Using SevenNet and SevenNet-l3i5+D3(BJ), I worked out the density, formation energy and mean nearest-neighbour distance of 11 crystals that contain carbon. The results are gathered in the table. I include the mean atomic mass for reference. It depends only on the formula.

| crystal | structure | density (g/cm³) | formation energy (eV/atom) | mean atomic mass (u) | mean nearest-neighbour distance (Å) |
|---|---|---|---|---|---|
| H8SeC9 | P2_1/c | 1.741 | -0.033 | 10.8 | 1.21 |
| H6SeC8 | P2_1 | 1.855 | 0.003 | 12.1 | 1.22 |
| CuH12C4N20Cl2 | P4nc | 2.027 | -0.105 | 12.2 | 1.23 |
| CuH12C4Br2N20 | P4nc | 2.241 | -0.085 | 14.5 | 1.24 |
| H8C16S3 | P2_12_12_1 | 1.724 | 0.027 | 11.0 | 1.25 |
| SnH22C16Br6N2F2 | P-1 | 2.484 | -0.365 | 17.9 | 1.33 |
| Si3CO8 | C2 | 2.659 | -2.305 | 18.7 | 1.53 |
| NaLi3C2O6 | P-3m1 | 2.121 | -1.769 | 13.7 | 1.64 |
| Sc2CO5 | Imm2 | 3.259 | -2.489 | 22.7 | 1.64 |
| KCdCO3F | P-6m2 | 3.818 | -1.815 | 32.9 | 1.78 |
| La2H2C | I-4m2 | 3.691 | -0.137 | 58.4 | 2.42 |

H8C16S3 has the highest formation energy here (0.027 eV/atom), while Sc2CO5 sits at the other end with -2.489 eV/atom. I see a general tendency for the density to be lower when the formation energy is higher. It is a tendency, not a law. KCdCO3F and Sc2CO5 break the pattern. With -1.815 eV/atom, KCdCO3F has the higher formation energy (against -2.489 eV/atom for Sc2CO5), while its density of 3.818 g/cm³ is higher than the 3.259 g/cm³ of Sc2CO5. If I separate the 4 crystals that contain oxygen from the others, their mean formation energy comes to -2.095 eV/atom, compared with -0.099 eV/atom.